# Films that contain nickel and their maximum atomic spin moment and density of states near the Fermi level

Calculated values of maximum atomic spin moment and density of states near the Fermi level are reported here for 11 films that contain nickel. They were obtained with SIESTA at the LDA level. The crystal structures had previously been relaxed with PBEsol.

| crystal | crystal structure | film | max. spin moment of an atom (μB) | DOS within 0.2 eV of the Fermi level (states/eV per atom) |
|---|---|---|---|---|
| NiPtIr(0001) | – | 13 Å, Ir at the surface | 0.7 | 1.746 |
| CoNi2Pt3(110) | P4/mmm | 5.7 Å | 1.9 | 1.713 |
| NiPd(100) | C2/m | 12.8 Å | 0.8 | 1.685 |
| NiPt2(0001) | – | 13 Å, Pt at the surface | 0.9 | 1.645 |
| Co2NiPt(001) | – | 9 Å, Ni at the surface | 1.8 | 1.409 |
| MnFeNi2(110) | Pmmm | 6.0 Å | 3.4 | 1.319 |
| FeCo2Ni(110) | P4/mmm | 6.9 Å | 2.9 | 1.317 |
| Co2NiCu2(001) | Immm | 12.4 Å | 1.7 | 1.292 |
| MnCoNiPt(110) | Pmm2 | 8.5 Å | 3.7 | 1.288 |
| Fe2Ni(110) | Cmme | 5.8 Å | 2.9 | 1.216 |
| Fe3Ni2Pt(100) | Cmmm | 3.6 Å | 3.0 | 0.960 |

The density of states near the Fermi level and the maximum atomic spin moment are inversely correlated in this set: a higher density of states near the Fermi level is mostly accompanied by a smaller maximum atomic spin moment. A comparison of MnFeNi2(110) and Fe2Ni(110) runs against this tendency. MnFeNi2(110) has the higher density of states near the Fermi level of the two (1.319 states/eV per atom against 1.216 states/eV per atom), while its maximum atomic spin moment (3.4 μB) is larger than that of Fe2Ni(110) (2.9 μB). MnCoNiPt(110) shows the largest maximum atomic spin moment of all entries, 3.7 μB. At the other end of the range lies NiPtIr(0001), with 0.7 μB.